# Minimum optical phonon frequency, elastic constant C13 and elastic constant C44 for a set of crystals that contain germanium

The table lists the minimum optical phonon frequency, elastic constant C13 and elastic constant C44 of 8 crystals that contain germanium. All values were calculated with SevenNet-l3i5 in SevenNet.

| crystal | structure | min. optical phonon at Γ (cm⁻¹) | C13 (GPa) | C44 (GPa) |
|---|---|---|---|---|
| Ge3As4 | P31c | 36.87 | 22.76 | 9 |
| CaCdGeP2 | P6_3mc | 21.08 | 26.33 | 10 |
| Si5Ge7 | P3m1 | 41.51 | 40.64 | 30 |
| Zn2WGeO6 | R3 | 51.90 | 70.80 | 25 |
| Mn2HgIr4Ge | R-3m | 48.99 | 76.02 | 34 |
| Ge3Sn3N8 | R-3m | 60.81 | 104.87 | 96 |
| Si5GeSnC5 | P3m1 | 66.92 | 109.07 | 63 |
| ZrGeO4 | P-42_1m | 111.82 | 144.05 | 94 |

The minimum optical phonon frequency mostly follows the elastic constant C13. A higher elastic constant C13 usually comes with a higher minimum optical phonon frequency. Compare CaCdGeP2 with Ge3As4. With 26.33 GPa against 22.76 GPa, CaCdGeP2 has the higher elastic constant C13. Its minimum optical phonon frequency, however, is lower, at 21.08 cm⁻¹ against 36.87 cm⁻¹.